**Computed density and Poisson's ratio of crystals that contain tin**

This table collects calculated density and Poisson's ratio for 10 crystals that contain tin. The method throughout is PET-OMAD-S, and the program is UPET. Unlike the other columns, the mean atomic mass was not calculated but simply taken from the formula.

```
crystal,structure,density (g/cm³),Poisson's ratio,mean atomic mass (u)
Mg4GeSn,P4/mmm,3.404,0.239,48.1
TiSnS4,Imma,3.876,0.238,49.1
Si4Ge6SnPb,Pm,5.074,0.274,72.8
Zn4SiSn3As8,C2,5.354,0.288,77.8
Cd2Sn2AsP3,C2,5.082,0.293,78.8
GeSn2C,P-4m2,6.182,0.332,80.5
In2CdSnAs3P,P1,5.429,0.295,89.6
Sn5Te4Se,I4/mmm,6.532,0.298,118.3
Sn2Pb6TeSe7,Pm,7.857,0.298,135.1
SnPb3Te2Se2,C2/m,7.906,0.282,144.2
```

The Poisson's ratio ranges from 0.238 for TiSnS4 to 0.332 for GeSn2C. The Poisson's ratio and the density tend to go together here. Where the Poisson's ratio is higher, the density is mostly higher as well.

One exception is GeSn2C. Its Poisson's ratio is higher than that of SnPb3Te2Se2 (0.332 against 0.282), yet its density is lower (6.182 g/cm³ against 7.906 g/cm³). The Poisson's ratio hardly differs between In2CdSnAs3P and Sn2Pb6TeSe7, at 0.295 and 0.298. Their densities, 5.429 g/cm³ and 7.857 g/cm³, differ clearly.